**Distance to the site's neighbours, maximum atomic spin moment, change in volume per atom and gap between filled and empty levels in point defects in crystals that contain bromine**

The table lists the calculated distance to the site's neighbours, maximum atomic spin moment, change in volume per atom and gap between filled and empty levels of 9 point defects in crystals that contain bromine, obtained with rev-vdW-DF2 in VASP.

```
crystal,crystal structure,defect,mean distance to neighbours (Å),max. spin moment of an atom (μB),change in volume (%),gap between filled and empty levels (eV)
CrGaS2Br2,Pmm2,16.7% Hg,2.7146,2.80,1.505,0.000
BeBr2,Ibam,12.5% Se,2.2022,0.46,-2.149,0.690
H6C6Br3N,P2_1/m,"S-doped, cell of 32 atoms",1.7066,0.33,-1.440,0.407
Bi2BrClO2,P4mm,"Pb-doped, cell of 24 atoms",2.4106,0.17,0.646,0.000
BrF3,Cmc2_1,12.5% Te,1.8923,0.36,2.115,0.000
BiBr3,C2/m,"Sn-doped, cell of 32 atoms",2.8206,0.25,-0.889,0.115
TiBr3,R-3,12.5% Mn,2.6322,4.29,0.989,0.044
NbBr4,C2/m,4.17% Te,2.7050,0.64,1.280,0.000
BiSBr,Pnma,"Se-doped, cell of 24 atoms",2.9431,0.42,-0.472,0.238
```

Crystals with a larger gap between filled and empty levels generally have a smaller change in volume per atom. The tendency does not hold for TiBr3 with 12.5% Mn and Pb-doped Bi2BrClO2: the gap between filled and empty levels of TiBr3 with 12.5% Mn is larger (0.044 eV against 0.000 eV), while its change in volume per atom is larger (0.989 % against 0.646 %).